Calculated values of distance to the site's neighbours, change in volume per atom and density of states near the Fermi level are given below for 9 oxygen-doped crystals. All were obtained with PBEsol in the unnamed code.

```
crystal     crystal structure                     defect  mean distance to neighbours (Å)  change in volume (%)  DOS within 0.4 eV of the Fermi level (states/eV per atom)
BaN2                     C2/c  O-doped, cell of 24 atoms                            1.379                  -0.6                                                        0.5
Ir3S8                     R-3  O-doped, cell of 33 atoms                            2.196                  -1.1                                                        0.2
TaWC                     P3m1  O-doped, cell of 27 atoms                            2.197                   0.1                                                        0.4
Sc3GeN2              P6_3/mmc  O-doped, cell of 36 atoms                            2.243                  -0.3                                                        0.2
ZrHfTiN3                 Imm2  O-doped, cell of 30 atoms                            2.312                   0.2                                                        0.4
Hf2Ta3NbC6                 Pm  O-doped, cell of 24 atoms                            2.340                   0.1                                                        0.3
ZrHf5CN5                   Cm  O-doped, cell of 48 atoms                            2.341                  -0.2                                                        0.3
Mo3P2C                    R32  O-doped, cell of 24 atoms                            2.370                   0.5                                                        0.5
ZrMoN2                  P-6m2  O-doped, cell of 36 atoms                            2.387                   1.0                                                        0.5
```

On the whole, the distance to the site's neighbours is larger where the change in volume per atom is larger, although the tendency is not strict. The tendency does not hold for O-doped ZrHfTiN3 compared with O-doped ZrHf5CN5. With change in volume per atom values of 0.2 % and -0.2 %, their distances to the site's neighbours are 2.312 Å and 2.341 Å, so the distance to the site's neighbours of O-doped ZrHfTiN3 is smaller. For O-doped ZrMoN2, a distance to the site's neighbours of 2.387 Å is obtained, the largest in the table. The smallest, 1.379 Å, is obtained for O-doped BaN2.